# Crystals of space group I-4m2: mean nearest-neighbour distance and band gap

Calculations with PBE in GPAW supplied the mean nearest-neighbour distance and band gap shown for the 6 crystals of space group I-4m2 in this table.

| crystal | mean nearest-neighbour distance (Å) | band gap (eV) |
|---|---|---|
| GeSb2Te4 | 3.020 | 0.00 |
| ZrNiPtSi2 | 2.460 | 0.00 |
| TiSi2C3 | 1.930 | 0.86 |
| LaTaSi2O8 | 1.762 | 2.99 |
| TaWMo2Si8 | 2.639 | 0.00 |
| LaTi2TaO8 | 1.898 | 2.54 |

The mean nearest-neighbour distance and the band gap largely move against each other, and a smaller band gap is found mostly among the crystals whose mean nearest-neighbour distance is larger.